The volume per atom, density and lattice parameter b tabulated here were calculated for 8 crystals of space group Pm that contain nitrogen. The calculations used MACE-MPA-0 and were run in MACE.

| crystal | volume per atom (Å³) | density (g/cm³) | b (Å) |
|---|---|---|---|
| Al3P2N | 16.65 | 2.608 | 3.6096 |
| ScGa3In4N8 | 14.23 | 6.022 | 3.4348 |
| Si2SnN4 | 12.42 | 4.409 | 3.0827 |
| Si2PbN4 | 12.34 | 6.139 | 3.1025 |
| Sc4GaInN6 | 11.41 | 5.440 | 3.1980 |
| Si2GeN4 | 11.24 | 3.900 | 2.9854 |
| Nb3WC2N2 | 10.98 | 9.728 | 2.9650 |
| Ti3Nb2Cr3N8 | 9.45 | 6.563 | 2.9985 |

Taken as a whole, the table suggests that a larger lattice parameter b usually accompanies a larger volume per atom. Si2SnN4 and Sc4GaInN6 illustrate an exception: the volume per atom of Si2SnN4 (12.42 Å³) is larger than that of Sc4GaInN6 (11.41 Å³), but the lattice parameter b of Si2SnN4 (3.0827 Å) is smaller than that of Sc4GaInN6 (3.1980 Å). At 3.6096 Å, the lattice parameter b of Al3P2N exceeds that of every other entry, and at 2.9650 Å, the lattice parameter b of Nb3WC2N2 is below all the rest.